The table covers 15 single layers. Its columns give the band gap and electron affinity, as calculated with r2SCAN+D3(BJ) in GPAW 26.7.0. Structure relaxation was done earlier, with PBE+D3(BJ).

| crystal | band gap (eV) | electron affinity (eV) |
|---|---|---|
| CuAuO4F2 | 1.2 | 6.13 |
| In2S3 | 1.4 | 5.83 |
| SnO2 | 3.3 | 5.54 |
| LiAuI4 | 1.0 | 5.37 |
| InS | 2.3 | 4.41 |
| P | 0.9 | 4.20 |
| CdCl2 | 4.6 | 3.79 |
| InTe | 2.0 | 3.76 |
| CdI2 | 2.9 | 3.72 |
| GaSe | 2.5 | 3.61 |
| PbI2 | 3.0 | 3.60 |
| ZnCl2 | 5.0 | 3.13 |
| MgI2 | 4.3 | 2.38 |
| CaCl2 | 6.4 | 2.23 |
| CaH2O2 | 4.5 | 0.78 |

The smallest electron affinity is found for CaH2O2, with 0.78 eV. The largest is found for CuAuO4F2, with 6.13 eV. The table shows a tendency. The larger the band gap, the smaller the electron affinity, in most cases.

Compare SnO2 and InTe. The band gap is 3.3 eV for SnO2 and 2.0 eV for InTe. The electron affinity is 5.54 eV for SnO2 and 3.76 eV for InTe. So SnO2 has the larger band gap but the larger electron affinity. CdCl2 is another exception. Its band gap of 4.6 eV is larger than that of PbI2 (3.0 eV), yet its electron affinity of 3.79 eV is larger than the 3.60 eV of PbI2.